Table of minimum optical phonon frequency, minimum direct gap and effective electron mass for crystals of space group P3m1

Calculations with LDA in VASP 6.6.1 provided the minimum optical phonon frequency, minimum direct gap and effective electron mass of the 12 crystals of space group P3m1 in the table.

| crystal | min. optical phonon at Γ (cm⁻¹) | minimum direct gap (eV) | electron mass (mₑ) |
|---|---|---|---|
| LaScO3 | 140 | 3.8 | 1.0 |
| Mg3ZnS4 | 53 | 2.6 | 0.2 |
| YAlN2 | 171 | 2.6 | 0.3 |
| ScInO3 | 140 | 2.4 | 0.4 |
| ScAlInN3 | 135 | 2.1 | 0.5 |
| Al2GaP3 | 80 | 2.0 | 0.3 |
| Al3As2P | 48 | 2.0 | 0.3 |
| ScInN2 | 123 | 1.6 | 0.2 |
| Y2Al3GaN6 | 76 | 1.1 | 0.4 |
| Al3Ga3As5P | 41 | 1.0 | 0.1 |
| Zn2TeSe | 42 | 0.4 | 0.1 |
| MgCdPI | 30 | 0.3 | 0.1 |

The highest minimum optical phonon frequency in the table is found for YAlN2, with 171 cm⁻¹. The lowest minimum optical phonon frequency is that of MgCdPI, with 30 cm⁻¹. The minimum direct gap tends to increase with the minimum optical phonon frequency: crystals whose minimum optical phonon frequency is higher mostly have a larger minimum direct gap. Compared with Mg3ZnS4, ScInN2 has a higher minimum optical phonon frequency (123 cm⁻¹ against 53 cm⁻¹) and nevertheless a smaller minimum direct gap (1.6 eV against 2.6 eV). The same deviation occurs for Y2Al3GaN6 relative to Al3As2P. The higher minimum optical phonon frequency belongs to Y2Al3GaN6 (76 cm⁻¹ vs. 48 cm⁻¹), but its minimum direct gap is smaller (1.1 eV vs. 2.0 eV). The 4 crystals that contain scandium have a mean minimum optical phonon frequency of 134 cm⁻¹, compared with 68 cm⁻¹ for the others.